What follows are 11 crystals of space group R3m that contain antimony with their mean nearest-neighbour distance, density and formation energy. Every value comes from our own PET-OMat-S+D3(BJ) calculations in UPET 0.3.1.

```
crystal      mean nearest-neighbour distance (Å)  density (g/cm³)  formation energy (eV/atom)
ScSb3Te3Se3                                 2.88            6.066                      -0.464
Bi2Sb2Se3S3                                 2.78            6.324                      -0.351
Al6GaSbAs6                                  2.47            4.030                      -0.329
Al3Ga2SbAs4                                 2.47            4.429                      -0.268
InSbTe2S                                    2.85            6.132                      -0.228
Al7Sb3As4                                   2.51            3.986                      -0.223
GaSbTe2S                                    2.77            6.079                      -0.203
In7Sb3As4                                   2.69            5.565                      -0.088
Al4GaSb5                                    2.66            4.491                      -0.063
AlIn3Sb3P                                   2.59            5.157                      -0.063
Ga5BiSb4                                    2.66            5.884                      -0.044
```

- There is a rough trend in the table: a larger mean nearest-neighbour distance mostly comes with a higher density.
- An exception to watch for is ScSb3Te3Se3. Its mean nearest-neighbour distance of 2.88 Å is above the 2.78 Å of Bi2Sb2Se3S3, and still its density (6.066 g/cm³) is lower than that of Bi2Sb2Se3S3 (6.324 g/cm³).
- For the 5 entries that contain aluminium, the mean density comes to 4.419 g/cm³. For all other entries it is 6.008 g/cm³.
- The density ranges from 3.986 g/cm³ for Al7Sb3As4 up to 6.324 g/cm³ for Bi2Sb2Se3S3.